### Crystals of the CsCl type and their computed Fermi velocity, density and volume per atom

For 8 crystals of the CsCl type I ran RPBE calculations in Quantum ESPRESSO 7.5. The table shows the resulting Fermi velocity, density and volume per atom.

```
crystal  mean Fermi velocity (×10⁵ m/s)  density (g/cm³)  volume per atom (Å³)
MgRh                              5.848              6.7                  15.7
AlRh                              5.410              7.9                  13.7
AlRu                              5.358              7.7                  13.8
GaRu                              4.627             10.0                  14.1
InRh                              3.886             10.3                  17.5
NbRu                              3.077              9.9                  16.2
CoRu                              2.986             10.4                  12.8
FeRh                              2.889              9.4                  14.1
```

Of all the entries, MgRh comes out with the highest Fermi velocity (5.848 ×10⁵ m/s), while the lowest Fermi velocity belongs to FeRh (2.889 ×10⁵ m/s). As a rough trend, the entries with a higher Fermi velocity have a lower density. It doesn't hold for every pair. For InRh I get a Fermi velocity of 3.886 ×10⁵ m/s and a density of 10.3 g/cm³, for FeRh a Fermi velocity of 2.889 ×10⁵ m/s and a density of 9.4 g/cm³, so InRh has the higher Fermi velocity but its density is higher.